For 8 crystals that contain rubidium, we report the effective electron mass and band gap as obtained from calculations with WC, run in GPAW. The calculations start from crystal structures that had previously been relaxed with r2SCAN. The mean atomic mass listed here follows from the formula and is therefore independent of the calculations.

\begin{tabular}{lrrr}
\hline
crystal & mean atomic mass (u) & electron mass (mₑ) & band gap (eV) \\
\hline
RbLiH2 (P4/mmm) & 23.6 & 0.58 & 1.76 \\
Cs5Rb6NaO12 (Pmm2) & 58.0 & 0.85 & 1.37 \\
CsRb6Na5O12 (Pmm2) & 39.7 & 2.45 & 1.44 \\
CsRb3Na2O6 (Pmm2) & 44.3 & 1.66 & 0.92 \\
RbNaO2 (Pmmn) & 35.1 & 0.91 & 1.84 \\
RbNaH2 (P4/mmm) & 27.6 & 0.48 & 1.97 \\
RbKH2 (P4/mmm) & 31.6 & 0.51 & 2.73 \\
CsRbH2 (P4/mmm) & 55.1 & 0.48 & 2.03 \\
\hline
\end{tabular}

In general, the band gap runs against the effective electron mass: where the effective electron mass is larger, the band gap is usually smaller. One departure from this trend is RbKH2: its effective electron mass of 0.51 mₑ is larger than that of RbNaH2 (0.48 mₑ), yet its band gap, 2.73 eV, is larger than the 1.97 eV of RbNaH2.

The 4 crystals that contain oxygen have a mean effective electron mass of 1.47 mₑ, compared with 0.51 mₑ for the rest. In the series RbLiH2 0.58 mₑ, RbNaH2 0.48 mₑ, RbKH2 0.51 mₑ, where only one element changes as it moves down its group, the effective electron mass does not change in one direction throughout. The band gaps in this data set were calculated with WC, which usually gives values smaller than those measured.